Crystals of space group Imma: band gap on the k-point mesh, maximum atomic spin moment and volume per atom

For 13 crystals of space group Imma, we calculated the band gap on the k-point mesh, maximum atomic spin moment and volume per atom with PBE+U, using VASP 6.6.1. The results are collected in the table that follows. Gaps under 0.1 eV are given as zero. The mean atomic mass was not computed in the calculations but derived from the formula.

```
crystal,gap on the k-point mesh (eV),mean atomic mass (u),max. spin moment of an atom (μB),volume per atom (Å³)
TiCrAg2O4,0.00,47.4,3.75,12.7
Li2FeCuF7,0.00,24.2,4.41,12.1
RbVCuF5,0.30,36.9,1.99,16.3
GaFeBiO4,0.73,56.9,3.75,13.4
Na2MnCoF7,0.82,26.6,3.88,13.4
MnCo3Ge2O8,1.00,36.1,4.60,11.1
CsVHgF6,1.10,55.4,1.87,18.2
KCo2F5,1.91,31.5,2.79,15.2
CsVNiF6,2.40,39.6,1.89,16.3
K2MnCrF7,2.75,28.9,4.67,15.7
RbScCoF6,3.43,33.7,2.79,17.3
Na2LuCoF7,3.53,37.5,2.78,14.5
Na2AlCoF7,3.61,24.1,2.79,12.5
```

There is a general tendency in the table for a larger volume per atom to go along with a smaller maximum atomic spin moment. The tendency does not hold everywhere. Compared with Na2AlCoF7, K2MnCrF7 has a larger volume per atom (15.7 Å³ against 12.5 Å³) but a larger maximum atomic spin moment (4.67 μB against 2.79 μB). The maximum atomic spin moment ranges from 1.87 μB for CsVHgF6 up to 4.67 μB for K2MnCrF7.